## Table of gap between filled and empty levels, maximum shift of a host atom and outward shift of the neighbours for point defects in crystals that contain cadmium

This table collects our PBEsol results for the gap between filled and empty levels, maximum shift of a host atom and outward shift of the neighbours of 10 point defects in crystals that contain cadmium. We run all calculations in VASP.

\begin{tabular}{lrrrrr}
\hline
crystal & crystal structure & defect & gap between filled and empty levels (eV) & max. shift of a host atom (Å) & mean outward shift of neighbours (Å) \\
\hline
ZnCdSn2O6 & R3 & Cd-on-Zn antisite, cell of 40 atoms & 1.2 & 0.16 & 0.104 \\
Cd3HgSeS3 & P3m1 & S-on-Hg antisite, cell of 32 atoms & 0.5 & 1.65 & 0.141 \\
ZnIn4CdO8 & F-43m & O vacancy (next to 1 Cd and 3 In), cell of 27 atoms & 0.4 & 0.41 & -0.122 \\
Cd4TeSeS2 & Pm & Se-on-Te antisite, cell of 32 atoms & 0.3 & 0.14 & -0.132 \\
Cd6Te2Se3S & P3m1 & Se-on-Cd antisite (site 1 of 6), cell of 36 atoms & 0.2 & 0.15 & 0.014 \\
Cd2PbTe2Se & Cm & Cd vacancy (site 4 of 4), cell of 35 atoms & 0.0 & 0.35 & -0.189 \\
In2CdO4 & spinel & Cd-on-In antisite, cell of 28 atoms & 0.0 & 0.07 & 0.065 \\
Cd2AsI & R3m & Cd-on-As antisite, cell of 28 atoms & 0.0 & 0.77 & -0.222 \\
CdGeAs2 & I-42d & Cd vacancy, cell of 31 atoms & 0.0 & 0.39 & -0.356 \\
Cd3HgSe4 & R3m & Hg vacancy, cell of 31 atoms & 0.0 & 0.29 & -0.225 \\
\hline
\end{tabular}

In most cases, a larger outward shift of the neighbours goes with a larger gap between filled and empty levels. The tendency does not hold for the Cd-on-In antisite in In2CdO4 and the Se-on-Te antisite in Cd4TeSeS2. Although the Cd-on-In antisite in In2CdO4 has the larger outward shift of the neighbours of the two, 0.065 Å against -0.132 Å, its gap between filled and empty levels of 0.0 eV is smaller than the 0.3 eV of the Se-on-Te antisite in Cd4TeSeS2. The 3 crystals that contain oxygen have a mean gap between filled and empty levels of 0.5 eV, the others one of 0.1 eV.